The table below lists the outward shift of the neighbours, maximum shift of a host atom and defect formation energy of 11 point defects in crystals that contain manganese, all calculated with SevenNet-l3i5 in SevenNet.

\begin{tabular}{lrrrrr}
\hline
crystal & crystal structure & defect & mean outward shift of neighbours (Å) & max. shift of a host atom (Å) & defect formation energy (eV) \\
\hline
MnGa4 & Im-3m & Ga-on-Mn antisite, cell of 30 atoms & 0.08 & 0.09 & 2.7 \\
MnFeP2 & Pmn2\_1 & P-on-Mn antisite, cell of 32 atoms & 0.11 & 0.27 & 2.0 \\
MnNi9Pt2 & Cmmm & Pt vacancy, cell of 23 atoms & -0.05 & 0.07 & 1.8 \\
Mn & fcc & Mn vacancy, cell of 26 atoms & -0.04 & 0.04 & 1.1 \\
MnGaCo2 & Heusler & Co vacancy, cell of 31 atoms & -0.05 & 0.09 & 0.9 \\
MnFeNi6 & Fm-3m & Ni-on-Fe antisite, cell of 32 atoms & 0.00 & 0.00 & 0.2 \\
MnFe2Ni6Pd3 & Pm & Fe-on-Pd antisite (next to 2 Fe, 2 Mn, 6 Ni and 2 Pd), cell of 24 atoms & -0.04 & 0.08 & 0.1 \\
MnS & R-3m & Mn vacancy, cell of 27 atoms & 0.10 & 0.10 & 0.0 \\
MnB2 & P6/mmm & B vacancy, cell of 23 atoms & -0.08 & 0.13 & 0.0 \\
Mn6FeCu & Pm-3 & Fe-on-Cu antisite, cell of 32 atoms & 0.01 & 0.01 & -0.9 \\
Mg2Mn2N & P4/mmm & Mg vacancy, cell of 29 atoms & -0.79 & 0.90 & -1.0 \\
\hline
\end{tabular}

Of all entries, the Mg vacancy in Mg2Mn2N shows the largest maximum shift of a host atom (0.90 Å). At the other end stands the Ni-on-Fe antisite in MnFeNi6, with 0.00 Å. No clear relation between the maximum shift of a host atom and the outward shift of the neighbours is apparent in this table.